# Calculated maximum atomic spin moment, Fermi velocity and degree of spin polarisation near the Fermi level for crystals that contain cobalt

For 13 crystals that contain cobalt, the maximum atomic spin moment, Fermi velocity and degree of spin polarisation near the Fermi level below were calculated with optB88-vdW in SIESTA 5.4.2. Geometries were relaxed with PBEsol in a preceding step.

| crystal | max. spin moment of an atom (μB) | mean Fermi velocity (×10⁵ m/s) | degree of spin polarisation (%) |
|---|---|---|---|
| Co2AgIr (Pmm2) | 1.752 | 2.41 | 39.3 |
| CoRh2 (fluorite) | 1.746 | 2.07 | 2.0 |
| CoAg2 (fluorite) | 1.727 | 1.74 | 82.3 |
| Co3Ru (R-3m) | 1.559 | 3.04 | 31.5 |
| CoNiCu (P3m1) | 1.531 | 3.04 | 67.0 |
| CoCu2 (fluorite) | 1.414 | 1.49 | 79.3 |
| Co2RhIr (Cm) | 1.050 | 3.11 | 4.1 |
| CoIr2Ru (Cm) | 0.989 | 3.34 | 10.6 |
| CoRu2 (fluorite) | 0.897 | 3.08 | 15.2 |
| TiCo2Ag (Pmm2) | 0.834 | 2.35 | 18.3 |
| CoAg2Sn (F-43m) | 0.817 | 4.25 | 38.8 |
| NbCo (WC type) | 0.528 | 3.22 | 6.1 |
| CdCoIrSi (P4mm) | 0.103 | 3.86 | 3.5 |

The Fermi velocity is highest for CoAg2Sn (4.25 ×10⁵ m/s) and lowest for CoCu2 (1.49 ×10⁵ m/s). The maximum atomic spin moment tends to be smaller where the Fermi velocity is higher. One exception: Co2AgIr has a higher Fermi velocity than CoCu2 (2.41 ×10⁵ m/s against 1.49 ×10⁵ m/s), while its maximum atomic spin moment is larger (1.752 μB against 1.414 μB). For Co3Ru and CoRu2, the Fermi velocity is close (3.04 ×10⁵ m/s, 3.08 ×10⁵ m/s), while the maximum atomic spin moment is not (1.559 μB, 0.897 μB).